We calculated band gaps for 8 crystals of space group Pm. The method was vdW-DF-cx and the program was VASP. The results are collected in the table below. Before these calculations, each structure had been relaxed with PBEsol. Unlike the other columns, the mean atomic mass was not computed. It is simply read off from the formula.

```
crystal,mean atomic mass (u),band gap (eV)
Si2Pb9C5,123.8,0.000
NiPt3Si2Ge2,105.7,0.000
CoPtIr2Si4,93.8,0.000
CoPd2PtSi4,72.4,0.000
Cs2PNO6,40.7,3.038
Rb2PNO6,31.2,3.052
K2PNO6,21.9,3.061
Na2PNO6,18.7,3.144
```

In Na2PNO6 3.144 eV, K2PNO6 3.061 eV, Rb2PNO6 3.052 eV, Cs2PNO6 3.038 eV, a single element is swapped for the next member of its group. With each swap the band gap goes down. On the whole, a larger band gap goes with a lower mean atomic mass in this table. A few crystals may not follow this. For the band gap, a mean of 3.074 eV holds for the 4 crystals that contain oxygen, and a mean of 0.000 eV for the others.